The table holds calculated mean nearest-neighbour distance, density and formation energy for 13 crystals of three elements. The method was SevenNet-0, and the program was SevenNet 0.13.0.

\begin{tabular}{lrrr}
\hline
crystal & mean nearest-neighbour distance (Å) & density (g/cm³) & formation energy (eV/atom) \\
\hline
MnCoSb (half-Heusler) & 2.5873 & 7.3 & 0.29 \\
Ni2CuSn (Heusler) & 2.5830 & 9.4 & -0.15 \\
HfPdSi (Pnma) & 2.5712 & 10.6 & -0.96 \\
Sn2NO (R-3m) & 2.4887 & 7.1 & -0.05 \\
Pd6Si2Ge (P-62c) & 2.4859 & 9.5 & -0.63 \\
ZnGeAs2 (I-42d) & 2.4811 & 5.1 & -0.17 \\
Zn5Te2S3 (C2) & 2.4353 & 4.8 & -0.63 \\
Ni3RuSi2 (P-3m1) & 2.3760 & 7.9 & -0.51 \\
ZnCdF4 (I4\_1/amd) & 2.2492 & 5.7 & -2.14 \\
HfAlC2 (R-3m) & 2.2126 & 8.6 & -0.26 \\
Mg4ZnO5 (R-3m) & 2.1295 & 4.1 & -2.45 \\
SrRuO3 (Imma) & 2.1077 & 6.3 & -1.80 \\
Ti2CrN3 (Immm) & 2.0826 & 5.6 & -1.32 \\
\hline
\end{tabular}

The formation energy ranges from -2.45 eV/atom for Mg4ZnO5 to 0.29 eV/atom for MnCoSb. Sort the crystals by mean nearest-neighbour distance. The formation energy then mostly grows as well. So a larger mean nearest-neighbour distance tends to mean a higher formation energy. Not every pair follows the trend. Take HfPdSi and HfAlC2, with a mean nearest-neighbour distance of 2.5712 Å and 2.2126 Å. The formation energy values are -0.96 eV/atom and -0.26 eV/atom. So the formation energy of HfPdSi is lower, against the trend.